Computed values for films with (11-20) faces: band gap, ionisation energy and electron affinity

This table lists the band gap, ionisation energy and electron affinity of 13 films with (11-20) faces. All values were calculated with PBEsol in VASP. Before these calculations, each structure was relaxed with PBE.

```
crystal          crystal structure             film  band gap (eV)  ionisation energy (eV)  electron affinity (eV)
ScAlN2(11-20)                 P3m1           10.0 Å          2.216                    4.32                   2.103
AlInSbAs(11-20)               P3m1           19.7 Å          0.356                    4.82                   4.464
Al2SbAs(11-20)                 R3m           10.6 Å          0.503                    5.01                   4.502
SiGe(11-20)               wurtzite  5.9 Å, H-capped          2.089                    5.08                   2.986
AlBiO3(11-20)                  R3c            8.1 Å          2.806                    5.35                   2.545
LiScS2(11-20)                 R-3m            7.4 Å          1.952                    5.52                   3.568
Ga2AsP(11-20)                 P3m1            4.0 Å          1.837                    5.66                   3.824
Zn3TeSeS(11-20)               P3m1            4.1 Å          2.511                    5.81                   3.301
CdHgSeS(11-20)                P3m1            4.3 Å          1.802                    5.83                   4.033
AlN(11-20)                wurtzite            9.4 Å          2.901                    5.89                   2.993
LiGaSe2(11-20)                 R3m            4.1 Å          2.552                    6.30                   3.748
KBrO3(11-20)                   R3m           18.1 Å          4.056                    6.41                   2.358
Li2HfF6(11-20)               P-31m           10.1 Å          4.718                    7.60                   2.883
```

A rough rule holds in this set. A larger electron affinity tends to come with a smaller band gap. Treat it as a tendency only. The trend does not hold for every pair. Compare AlN(11-20) with ScAlN2(11-20). The electron affinity of AlN(11-20) is 2.993 eV, that of ScAlN2(11-20) is 2.103 eV. But the band gap of AlN(11-20) is larger, at 2.901 eV against 2.216 eV. LiGaSe2(11-20) and SiGe(11-20) likewise go against the tendency. With 3.748 eV, LiGaSe2(11-20) has a larger electron affinity than SiGe(11-20), which has 2.986 eV. But the band gap of LiGaSe2(11-20) is larger: 2.552 eV, compared with 2.089 eV for SiGe(11-20). Which crystal has the largest electron affinity? It is Al2SbAs(11-20), at 4.502 eV. The smallest belongs to ScAlN2(11-20), at 2.103 eV. Look at the 3 crystals that contain arsenic. On average their electron affinity is 4.263 eV. For all the others it is 3.052 eV.